Below, the maximum gap near the Fermi level and maximum atomic spin moment of 12 point defects in crystals that contain oxygen are shown. These values were obtained from HSE06+D3(BJ)-ATM calculations in the unnamed plane-wave code. The crystal structures were relaxed beforehand with PBE. This is a different method.

```
crystal        crystal structure                                                               defect  max. gap near the Fermi level (eV)  max. spin moment of an atom (μB)
ZnCd3O4                    P-43m                                         Cd vacancy, cell of 31 atoms                                0.68                              0.39
ZnCdO2                      Pmm2  Cd vacancy, +1% biaxial strain in the (100) plane, cell of 31 atoms                                0.75                              0.40
ZrTiN2O                       Cc                            N vacancy (site 1 of 2), cell of 29 atoms                                1.35                              0.47
TaNbO5                    P2_1/m                                    Nb interstitial, cell of 29 atoms                                2.29                              0.57
Ba2SrZr2SnO9                Cmmm                                            N-doped, cell of 30 atoms                                2.37                              0.66
NaTi2BiO6                   C2/m                                            F-doped, cell of 30 atoms                                2.87                              0.13
Y2Si2O7                     C2/m                                         Si vacancy, cell of 32 atoms                                2.92                              0.90
ZrHf2Si4SnO16               Immm                           Si vacancy (site 2 of 2), cell of 23 atoms                                2.95                              1.03
Mg2As2O7                    C2/m                                           Si-doped, cell of 33 atoms                                3.37                              0.38
Hf3TiO8                    I-42m                                     H interstitial, cell of 25 atoms                                3.60                              0.64
Li2TaNbO6                     R3                                     H interstitial, cell of 41 atoms                                3.75                              0.33
HfSiO4                  I4_1/amd                                         Si vacancy, cell of 35 atoms                                3.78                              0.82
```

The maximum gap near the Fermi level ranges from 0.68 eV for the Cd vacancy in ZnCd3O4 to 3.78 eV for the Si vacancy in HfSiO4. Between maximum atomic spin moment and maximum gap near the Fermi level, no clear connection appears in this table. Averaged over the 3 crystals that contain hafnium, the maximum gap near the Fermi level is 3.44 eV. Averaged over the others, it is 2.26 eV.